# Crystals that contain magnesium: mean nearest-neighbour distance, effective electron mass, band gap and effective hole mass

The table below covers 6 crystals that contain magnesium. The mean nearest-neighbour distance, effective electron mass, band gap and effective hole mass in it were calculated with OFR2, using VASP 6.6.1.

```
crystal              mean nearest-neighbour distance (Å)  electron mass (mₑ)  band gap (eV)  hole mass (mₑ)
MgPb2SeS2 (P-3m1)                                 2.8298                0.27            0.4           0.249
MgCd2HgSe4 (I-42m)                                2.5883                0.09            0.9           0.240
KMg4As2P (P4/mmm)                                 2.7395                0.41            1.3           0.635
Mg2Zn2CdSe5 (I-4m2)                               2.5012                0.15            1.7           0.414
Mg2Zn2CdTe5 (I-4m2)                               2.6952                0.14            1.7           0.335
Mg2Zn2CdS5 (I-4m2)                                2.3834                0.22            2.3           0.600
```

The band gap spans from 0.4 eV for MgPb2SeS2 up to 2.3 eV for Mg2Zn2CdS5. A crystal with a larger band gap here usually has a smaller mean nearest-neighbour distance, though it isn't a strict rule. Against the trend, KMg4As2P has a larger band gap than MgCd2HgSe4, 1.3 eV against 0.9 eV, and a mean nearest-neighbour distance that is larger, 2.7395 Å against 2.5883 Å. Take the 3 crystals that contain zinc. Their mean band gap is 1.9 eV. For the remaining crystals it's 0.9 eV.